## Calculated maximum atomic spin moments, crystals that contain copper

For 10 crystals that contain copper I ran PBEsol calculations in GPAW. The table gives the resulting maximum atomic spin moments. I took the mean atomic mass from the formula, not from the calculations.

```
crystal        structure  mean atomic mass (u)  max. spin moment of an atom (μB)
Co2NiCuPt2          Pmm2                   105                             1.846
MnCdCu4Si2Se8         Pm                    69                             4.042
Co6CuPd             Pmm2                    65                             1.692
ZnCo3NiCu3         P-6m2                    61                             1.527
CoNi2Cu            F-43m                    60                             1.666
CoNi2Cu             Pmm2                    60                             1.690
TiCo3Cu4            P3m1                    60                             1.626
Rb2CuCl4            Cmce                    54                             0.484
RbVCuN2            P-4m2                    46                             0.855
Ni2CuO3             C2/m                    38                             1.259
```

Of all entries, MnCdCu4Si2Se8 has the largest maximum atomic spin moment (4.042 μB) and Rb2CuCl4 the smallest (0.484 μB). The maximum atomic spin moment and the mean atomic mass tend to rise together in this table. Compare CoNi2Cu (F-43m) and ZnCo3NiCu3. The maximum atomic spin moment of CoNi2Cu (F-43m) is larger (1.666 μB against 1.527 μB), but its mean atomic mass, 60 u, is lower than that of ZnCo3NiCu3, 61 u.